## Calculated volume per atom and minimum direct gap of crystals that contain zinc

Scope: 18 crystals that contain zinc. Quantities: volume per atom and minimum direct gap. Method: vdW-DF-cx, run in SIESTA. The column for mean atomic mass follows directly from each formula and involves no calculation of the crystal.

| crystal | structure | mean atomic mass (u) | volume per atom (Å³) | minimum direct gap (eV) |
|---|---|---|---|---|
| Zn6Te5Se | P3m1 | 92.4 | 27.4 | 0.95 |
| ZnCdSe2 | P3m1 | 83.9 | 26.0 | 0.80 |
| ZnCl2 | P4_2/nmc | 45.4 | 24.5 | 3.87 |
| CdZnS2 | P-4m2 | 60.5 | 22.0 | 1.57 |
| Li2ZnSnS4 | I-4 | 40.8 | 21.5 | 2.06 |
| Zn2Si2As3P | C2 | 55.3 | 21.4 | 1.22 |
| ZnS | zinc blende | 48.7 | 19.4 | 2.32 |
| ZnS | NiAs type | 48.7 | 16.2 | 1.98 |
| ZnSnO2 | P2_1/m | 54.0 | 15.3 | 1.79 |
| ZnSiO3 | Amm2 | 28.3 | 12.9 | 3.15 |
| Mg3Zn2CdO6 | Pm | 34.3 | 12.9 | 1.28 |
| MgZnO2 | Cm | 30.4 | 12.0 | 2.02 |
| ZnGeN2 | Pna2_1 | 41.5 | 11.6 | 1.79 |
| ZnWO4 | P2/c | 52.2 | 11.1 | 2.80 |
| ZnSiN2 | Pna2_1 | 30.4 | 10.4 | 3.74 |
| ZnO | rock salt | 40.7 | 9.8 | 2.30 |
| MgZnO2 | R-3m | 30.4 | 9.7 | 2.92 |
| Mg3ZnO4 | P4/mmm | 25.3 | 9.7 | 3.42 |

Sorting by mean atomic mass shows a tendency: a higher mean atomic mass is usually paired with a larger volume per atom. Compare ZnWO4 and Li2ZnSnS4. The mean atomic mass is 52.2 u for ZnWO4 and 40.8 u for Li2ZnSnS4, and the volume per atom is 11.1 Å³ for ZnWO4 and 21.5 Å³ for Li2ZnSnS4. The crystal with the higher mean atomic mass thus has the smaller volume per atom, against the tendency. Averaged over the 8 crystals that contain oxygen, the volume per atom is 11.7 Å³. Over the remaining crystals it is 20.0 Å³. The mean atomic mass of Li2ZnSnS4, 40.8 u, is close to that of ZnO, 40.7 u. Their volumes per atom differ clearly: 21.5 Å³ against 9.8 Å³.

Some of these crystals exist only on paper, and calculations of this kind do not show which ones can be made.